Single layers that contain sulfur and their calculated band gap and effective hole mass

For 9 single layers that contain sulfur, the band gap and effective hole mass were calculated with rev-vdW-DF2 using CP2K 2026.2, and the results are collected in the table below. Structural relaxation had been carried out beforehand with PBE+D3(BJ), and the resulting structures were used without further change.

```
crystal      band gap (eV)  hole mass (mₑ)
ZrHf2Se4S2             0.6            0.18
ZrSeS                  0.6            0.20
ZrHf2Ti2S10            0.6            0.21
Hf3Se2S4               0.9            0.22
Hf2TiS6                0.6            0.22
WSeS                   1.8            0.47
Cu2WSe2S2              1.5            0.49
W2MoSe3S3              1.7            0.52
PtS2                   1.8            1.81
```

Crystals with a larger effective hole mass tend to have a larger band gap as well, although the relation is not strict. W2MoSe3S3 departs from this tendency: its effective hole mass is larger than that of WSeS (0.52 mₑ against 0.47 mₑ), yet its band gap is smaller (1.7 eV against 1.8 eV). Of the crystals in the table, PtS2 has the largest effective hole mass (1.81 mₑ) and ZrHf2Se4S2 the smallest (0.18 mₑ).